# Crystals that contain lithium: band gap and net spin moment per atom

This entry holds the band gap and net spin moment per atom of 10 crystals that contain lithium, as calculated with HSE06 in VASP 6.6.1. Before these calculations, all structures were relaxed with PBE. The mean atomic mass is not a calculated result. It follows directly from the formula.

```
crystal         structure  band gap (eV)  mean atomic mass (u)  net moment per atom (μB)
Li3CuF6            Pna2_1           3.73                 19.84                      0.20
Li3CuF6            P2_1/c           3.68                 19.84                      0.20
LiMnPO4              Pnma           4.79                 22.41                      0.71
LiMnF3               R-3c           4.46                 23.77                      1.00
Li2V3MnO8             R3m           1.74                 24.97                      0.57
Li4Mn3FeAs4O16         Pm           2.49                 28.72                      0.68
Li4MnFe3As4O16         Pm           2.44                 28.78                      0.61
LiFeAsO4             Pnma           2.44                 28.81                      0.57
CaLi3MnAs3            R-3           0.24                 42.58                      0.00
LiErO2           I4_1/amd           5.35                 51.55                      0.75
```

On the whole, the net spin moment per atom rises with the band gap: where the band gap is larger, the net spin moment per atom is mostly larger too. For Li3CuF6 (Pna2_1) and Li4MnFe3As4O16 the order is different: Li3CuF6 (Pna2_1) has the larger band gap (3.73 eV versus 2.44 eV), while its net spin moment per atom (0.20 μB) is smaller than that of Li4MnFe3As4O16 (0.61 μB). Of all entries, LiMnF3 shows the largest net spin moment per atom (1.00 μB) and CaLi3MnAs3 the smallest (0.00 μB). The mean net spin moment per atom is 0.65 μB for the 6 crystals that contain oxygen and 0.35 μB for the rest.